This table holds calculated densities of states near the Fermi level for 6 crystals of two elements, obtained with PBEsol+D3(BJ) in VASP. The geometries used here came from an earlier relaxation with r2SCAN. The mean atomic mass came from the formula, not from the calculations.

| crystal | structure | mean atomic mass (u) | DOS within 0.2 eV of the Fermi level (states/eV per atom) |
|---|---|---|---|
| Cu3Ge | P6_3/mmc | 66 | 0.28 |
| In3Cu2 | C2/m | 94 | 0.37 |
| In4Au | Ccce | 131 | 0.39 |
| AuSn4 | Ccce | 134 | 0.44 |
| AuSb4 | C2/c | 137 | 0.51 |
| AuPb4 | Ccce | 205 | 0.52 |

Of all entries, the density of states near the Fermi level was highest for AuPb4 (0.52 states/eV per atom) and lowest for Cu3Ge (0.28 states/eV per atom). Every crystal held the same place in the ranking by density of states near the Fermi level as in the ranking by mean atomic mass.